The table below lists energy above the bulk and density of states near the Fermi level for 14 sheets that contain tellurium, calculated with r2SCAN+D3(BJ) in GPAW 26.7.0.

| crystal | form | energy above the bulk (J/m²) | DOS within 0.2 eV of the Fermi level (states/eV per atom) |
|---|---|---|---|
| HfTaTe4 | 2 layers | 0.4 | 0.48 |
| TiPtTe2Se2 | single layer | 0.4 | 0.26 |
| MoTe2 | 2 layers | 0.4 | 0.20 |
| PdPtTeS | 2 layers | 0.8 | 0.51 |
| HfSnTe2Se2 | 2 layers | 0.3 | 0.17 |
| PtTe | 4 layers | 0.8 | 0.45 |
| VTe2 | 2 layers | 0.4 | 0.61 |
| TiMoTe4 | 2 layers | 0.6 | 0.61 |
| W2Te3S | 2 layers | 0.4 | 0.15 |
| CdSnTeSe | 3 layers | 0.3 | 0.13 |
| HfTaTe2S2 | 3 layers | 0.4 | 0.47 |
| TaPtTe5 | single layer | 0.4 | 0.25 |
| GeTeSe | single layer | 0.3 | 0.43 |
| GaSbTeSe2 | single layer | 0.3 | 0.09 |

Energy above the bulk generally follows density of states near the Fermi level: crystals whose density of states near the Fermi level is higher mostly have a higher energy above the bulk. An exception: GeTeSe has a density of states near the Fermi level of 0.43 states/eV per atom against 0.15 states/eV per atom for W2Te3S, so the higher value, but an energy above the bulk of 0.3 J/m² against 0.4 J/m², which is lower. Another exception: VTe2 has a higher density of states near the Fermi level than PtTe (0.61 states/eV per atom versus 0.45 states/eV per atom), while its energy above the bulk is lower (0.4 J/m² versus 0.8 J/m²). Averaged over the 5 crystals that contain selenium, density of states near the Fermi level is 0.22 states/eV per atom. Over the other crystals it is 0.41 states/eV per atom.